## Calculated values: volume per atom and band gap of crystals of two elements

Below are 9 crystals of two elements with their volume per atom and band gap. The values come from calculations with r2SCAN+D3(BJ), run in the unnamed code. Unlike the other values, the mean atomic mass follows directly from the formula.

| crystal | structure | volume per atom (Å³) | band gap (eV) | mean atomic mass (u) |
|---|---|---|---|---|
| MgS | zinc blende | 22.36 | 4.2 | 28.18 |
| MgI2 | CdI2 type | 34.29 | 4.1 | 92.70 |
| CdS | zinc blende | 24.81 | 1.4 | 72.23 |
| PbTe | CsCl type | 31.06 | 0.0 | 167.40 |
| Hf2Si | I4/mcm | 18.29 | 0.0 | 128.35 |
| RbSi2 | P4/mmm | 37.18 | 0.0 | 47.21 |
| Ni3Ge | Cu3Au type | 10.85 | 0.0 | 62.18 |
| HgTe | zinc blende | 34.84 | 0.0 | 164.09 |
| PbS | CsCl type | 23.62 | 0.0 | 119.63 |

At 37.18 Å³, the volume per atom of RbSi2 is the largest here. The volume per atom of Ni3Ge, 10.85 Å³, is the smallest. No clear link between volume per atom and mean atomic mass appears in these data.